Crystals that contain vanadium: band gap on the k-point mesh and volume per atom

The table lists the band gap on the k-point mesh and volume per atom of 7 crystals that contain vanadium, calculated with PBE+U in VASP 6.6.1. A gap below 0.1 eV counts as zero.

```
crystal            gap on the k-point mesh (eV)  volume per atom (Å³)
VMn2FeO6 (P-1)                             1.06                 10.46
BaV4Ag3O12 (Im-3)                          0.00                 11.29
Sr5V2Mn3O15 (P1)                           1.26                 12.87
VCd2PO7 (P2_1)                             2.92                 13.85
KV4Bi5O18 (Cm)                             1.67                 14.65
Na2VCuF6 (P2_1/c)                          2.30                 15.34
K3LiVO4 (C2/c)                             1.78                 16.78
```

In most cases, a crystal with a larger band gap on the k-point mesh also shows a larger volume per atom. VCd2PO7 runs against this tendency: its band gap on the k-point mesh is larger than that of K3LiVO4 (2.92 eV against 1.78 eV), yet its volume per atom is smaller (13.85 Å³ against 16.78 Å³). The smallest band gap on the k-point mesh belongs to BaV4Ag3O12 (0.00 eV), the largest band gap on the k-point mesh to VCd2PO7 (2.92 eV).